### Elastic constant C12, elastic constant C11, density of states near the Fermi level and Young's modulus for crystals of two elements

The table below gives calculated elastic constant C12, elastic constant C11, density of states near the Fermi level and Young's modulus for 8 crystals of two elements, obtained with r2SCAN as implemented in VASP.

| crystal | structure | C12 (GPa) | C11 (GPa) | DOS within 0.2 eV of the Fermi level (states/eV per atom) | Young's modulus (GPa) |
|---|---|---|---|---|---|
| Ba3N | P6_3/mcm | 7.05 | 22 | 0.70 | 12 |
| MgGa3 | Cu3Au type | 46.18 | 75 | 0.33 | 39 |
| CdAg | WC type | 69.65 | 99 | 0.30 | 64 |
| NiHg3 | Cu3Au type | 79.93 | 100 | 0.50 | 24 |
| Cd2C | antifluorite | 49.11 | 194 | 0.10 | 103 |
| FeCo3 | Cu3Au type | 184.56 | 233 | 0.59 | 185 |
| MnNi3 | Cu3Au type | 152.51 | 262 | 0.48 | 249 |
| TaSi | rock salt | 50.92 | 407 | 0.54 | 206 |

Within this table, density of states near the Fermi level and Young's modulus show no clear relationship. Of the crystals listed, Cd2C has the lowest density of states near the Fermi level (0.10 states/eV per atom) and Ba3N the highest (0.70 states/eV per atom).